For 6 crystals of space group I4/m, we collect here the mean nearest-neighbour distance and lattice parameter c as obtained from rSCAN calculations carried out in VASP.

```
crystal,mean nearest-neighbour distance (Å),c (Å)
Sr2HfSnO6,2.1673,8.219
Ba4MgO5,2.4096,5.396
Ba4CdO5,2.5437,5.451
Ba4CaO5,2.5649,5.415
Ba4SrO5,2.6627,5.463
Ba4PbO5,2.6908,5.468
```

Among these crystals, Ba4PbO5 has the largest mean nearest-neighbour distance, at 2.6908 Å, while Sr2HfSnO6 has the smallest, at 2.1673 Å. Knowing the mean nearest-neighbour distance of a crystal in this set says little about its lattice parameter c. In the sequence Ba4MgO5 2.4096 Å, Ba4CaO5 2.5649 Å, Ba4SrO5 2.6627 Å, where only one element changes down a group, each step brings an increase in mean nearest-neighbour distance.